The mean nearest-neighbour distance, magnetocrystalline anisotropy energy, orbital moment of the most magnetic element and density of states near the Fermi level shown below were computed for 6 crystals of two elements using PBEsol in the unnamed code.

```
crystal,structure,mean nearest-neighbour distance (Å),"magnetic anisotropy, positive for an easy axis (meV/atom)",orbital moment of the most magnetic element (μB),DOS within 0.2 eV of the Fermi level (states/eV per atom)
Mn3Al,P6_3/mmc,2.4474,-0.17,0.00,1.6
Mn3Ga,P6_3/mmc,2.4478,-0.16,0.00,1.5
Mn3Sn,P6_3/mmc,2.4945,-0.08,0.02,1.0
FeCo,CsCl type,2.4267,0.00,0.05,0.8
FeNi3,Cu3Au type,2.4664,-0.01,0.06,0.7
MnGa4,Im-3m,2.3858,0.00,-0.01,0.4
```

The magnetocrystalline anisotropy energy and the density of states near the Fermi level broadly move in opposite directions: where the magnetocrystalline anisotropy energy is higher, the density of states near the Fermi level is usually lower. An example of an exception is provided by FeCo and FeNi3. The magnetocrystalline anisotropy energy is higher for FeCo (0.00 meV/atom) than for FeNi3 (-0.01 meV/atom), but the density of states near the Fermi level is higher for FeCo, at 0.8 states/eV per atom against 0.7 states/eV per atom.